All entries in the table below, the effective hole mass, mean nearest-neighbour distance, effective electron mass and minimum direct gap of 13 crystals that contain gallium, are results of calculations with r2SCAN+D3(BJ) performed in VASP.

```
crystal	structure	hole mass (mₑ)	mean nearest-neighbour distance (Å)	electron mass (mₑ)	minimum direct gap (eV)
AlGaO3	R3m	0.9	1.848	0.335	2.71
GaS	R-3m	0.5	2.329	0.510	2.09
GaBAsN	Amm2	0.3	1.674	0.577	1.97
Ga2SeS	P6_3mc	0.4	2.392	0.469	1.79
Ga2SeS	C2/m	0.4	2.364	0.184	1.68
GaInS2	P-3m1	0.4	2.428	0.205	1.53
Ga2TeSe	Cm	0.4	2.484	0.216	1.41
GaTe	R3m	0.2	2.545	0.259	1.10
Al2Ga6TeSe7	P3m1	0.3	2.462	0.463	1.05
GaInSe2	P-3m1	0.3	2.555	0.129	0.94
Ga7InTe3Se5	P3m1	0.3	2.512	0.130	0.62
GaInTeSe	P6_3mc	0.2	2.623	0.109	0.39
GaTlSeS	P-6m2	0.1	2.517	0.084	0.31
```

Of the crystals in the table, GaInTeSe has the largest mean nearest-neighbour distance, at 2.623 Å, and GaBAsN the smallest, at 1.674 Å. On the whole, the minimum direct gap is smaller in crystals whose mean nearest-neighbour distance is larger, although not in every case. A counterexample is provided by GaTe and Ga7InTe3Se5. With a mean nearest-neighbour distance of 2.545 Å, GaTe lies above Ga7InTe3Se5 at 2.512 Å, but its minimum direct gap, at 1.10 eV, is larger than the 0.62 eV found for Ga7InTe3Se5. Ga2TeSe and GaTlSeS have almost equal mean nearest-neighbour distance, 2.484 Å and 2.517 Å, yet their minimum direct gap is quite different: 1.41 eV for the first and 0.31 eV for the second. A word of caution is in order. Such calculations do not establish that all of these crystals can be made, and some exist only on paper.